### Calculated mean nearest-neighbour distance and surface energy of films that contain cadmium

The table below lists the mean nearest-neighbour distance and surface energy of 9 films that contain cadmium, all calculated with MACE-MPA-0+D3(BJ) in MACE 0.3.16.

| crystal | crystal structure | film | mean nearest-neighbour distance (Å) | surface energy (J/m²) |
|---|---|---|---|---|
| ZnCdTe2(010) | Cm | 8.8 Å | 2.671 | 0.35 |
| Cd2TeSe(11-20) | R3m | 9.1 Å | 2.673 | 0.35 |
| MgCd4Te2Se3(11-20) | R3m | 4.4 Å | 2.620 | 0.36 |
| InCdAgSe3(010) | Cm | 8.5 Å | 2.588 | 0.43 |
| Zn3Cd2Se2S3(11-20) | R3m | 6.0 Å | 2.367 | 0.55 |
| MgCdSeS(11-20) | P3m1 | 6.3 Å | 2.463 | 0.58 |
| CdBiS2Cl(001) | Pnma | 12.5 Å | 2.595 | 0.58 |
| AlInCdO4(11-20) | R3m | 8.4 Å | 1.977 | 1.12 |
| Mg3CdO4(010) | Cm | 8.4 Å | 1.974 | 1.41 |

For the 3 crystals that contain tellurium, the surface energy averages 0.35 J/m². The remaining entries average 0.78 J/m². The surface energy and the mean nearest-neighbour distance broadly move in opposite directions. Where the surface energy is higher, the mean nearest-neighbour distance is usually smaller. A counterexample is provided by CdBiS2Cl(001), whose surface energy of 0.58 J/m² is higher than the 0.55 J/m² of Zn3Cd2Se2S3(11-20), while its mean nearest-neighbour distance of 2.595 Å is larger than that of Zn3Cd2Se2S3(11-20), which is 2.367 Å.